Summary of lattice parameter a, minimum direct gap and formation energy for crystals of space group Fm-3m that contain oxygen

The following table contains calculated values of the lattice parameter a, minimum direct gap and formation energy for 11 crystals of space group Fm-3m that contain oxygen. The calculations were performed in VASP with PBE. The values of mean atomic mass were taken from the formulas and are not outputs of the calculations.

```
crystal,a (Å),minimum direct gap (eV),mean atomic mass (u),formation energy (eV/atom)
Ba2ScNbO6,8.289,2.73,50.9,-3.1256
Sr2TaAlO6,7.860,3.60,47.9,-3.0819
BaCaTi2O6,7.929,1.77,36.9,-3.0748
Sr2HfGeO6,7.969,4.19,52.2,-2.8302
NaZr2BiO6,8.287,0.89,51.0,-2.4259
Ba2NaReO6,8.388,1.93,58.0,-2.2982
Ca2MgTeO6,7.878,2.58,32.8,-2.2339
SrCaSn2O6,8.179,1.15,46.1,-2.1216
LiLaSn2O6,8.124,1.40,47.9,-1.9588
ScPb2BiO6,8.364,1.76,76.4,-1.5721
MgGe2TeO6,7.861,2.04,39.3,-1.1361
```

The data indicate that mean atomic mass and lattice parameter a tend to increase together. A higher mean atomic mass is mostly accompanied by a larger lattice parameter a. The tendency is not followed by Sr2TaAlO6 and BaCaTi2O6. Here Sr2TaAlO6 has the higher mean atomic mass, 47.9 u compared with 36.9 u, while its lattice parameter a of 7.860 Å is smaller than the value of 7.929 Å for BaCaTi2O6. A further exception concerns Sr2HfGeO6 and Ba2ScNbO6: Sr2HfGeO6 has the higher mean atomic mass (52.2 u against 50.9 u), yet its lattice parameter a (7.969 Å) is smaller than that of Ba2ScNbO6 (8.289 Å). The largest lattice parameter a in the table belongs to Ba2NaReO6 (8.388 Å). The smallest belongs to Sr2TaAlO6 (7.860 Å).